## Maximum gap near the Fermi level and substitution energy across point defects in crystals that contain indium

For 7 point defects in crystals that contain indium, the table gives maximum gap near the Fermi level and substitution energy. Everything in it was computed with LDA in VASP 6.6.1.

```
crystal    crystal structure                                                               defect  max. gap near the Fermi level (eV)  substitution energy (eV)
Ga2InAsP2               P3m1                                            S-doped, cell of 24 atoms                                0.36                     0.137
Sc3InN4                 Cmmm                                           Sn-doped, cell of 32 atoms                                0.65                     0.347
GaIn5P6                   Pm                                           Zn-doped, cell of 24 atoms                                0.73                     0.518
Sc2InN3                P-3m1   Zn-doped, +3% biaxial strain in the (0001) plane, cell of 24 atoms                                1.02                     1.154
Ga2InN3                 P3m1                                           Pb-doped, cell of 36 atoms                                0.35                     2.204
Sc2AlInN4               P2/m  Sr-doped, −0.5% biaxial strain in the (001) plane, cell of 32 atoms                                0.93                     5.902
Sc3AlInN5                R3m                                           Hg-doped, cell of 40 atoms                                0.58                     6.540
```

As far as this table goes, the maximum gap near the Fermi level doesn't follow the substitution energy in any consistent way. Taking the 3 crystals that contain gallium as one group, their mean maximum gap near the Fermi level is 0.48 eV, while the other crystals average 0.80 eV. At the top end for maximum gap near the Fermi level is Zn-doped Sc2InN3 with 1.02 eV. At the bottom is Pb-doped Ga2InN3 with 0.35 eV. Defect energies are for neutral defects, with atoms exchanged with the pure elements.